**Distance to the site's neighbours and change in volume per atom of point defects in crystals that contain sulfur**

Here we list distance to the site's neighbours and change in volume per atom for 9 point defects in crystals that contain sulfur. The calculations used PET-OMat-S+D3(BJ) and were run in UPET.

```
crystal    crystal structure                                                                defect  mean distance to neighbours (Å)  change in volume (%)
MoS2                P6_3/mmc                                                              12.5% Hf                           2.4776                  1.39
WTeS                   P-3m1  I-doped, −2.25% biaxial strain in the (0001) plane, cell of 24 atoms                           2.7410                 -0.02
In4Se3S                 P3m1                                            Cd-doped, cell of 32 atoms                           2.6848                 -0.19
ZrHfS4                 P-3m1   P-doped, +1.5% biaxial strain in the (0001) plane, cell of 24 atoms                           2.5680                 -0.30
W2Mo2SeS7                 Cm                                             P-doped, cell of 24 atoms                           2.4488                 -0.31
MgZn2SeS2               P3m1   P-doped, +1.5% biaxial strain in the (0001) plane, cell of 24 atoms                           2.3142                 -0.52
WMo3Se4S4               P3m1                                            Cr-doped, cell of 36 atoms                           2.4306                 -0.67
Zn3TeSeS                P3m1                                             P-doped, cell of 24 atoms                           2.2848                 -1.13
Mo4TeS7                   Pm                                                                25% Fe                           2.3838                 -2.95
```

The distance to the site's neighbours is largest for I-doped WTeS and smallest for P-doped Zn3TeSeS. The values are 2.7410 Å and 2.2848 Å. Crystals with a larger change in volume per atom mostly have a larger distance to the site's neighbours as well. There are exceptions. MoS2 with 12.5% Hf is an exception. Its change in volume per atom is larger than that of Cd-doped In4Se3S (1.39 % against -0.19 %). Yet its distance to the site's neighbours is smaller: 2.4776 Å against 2.6848 Å.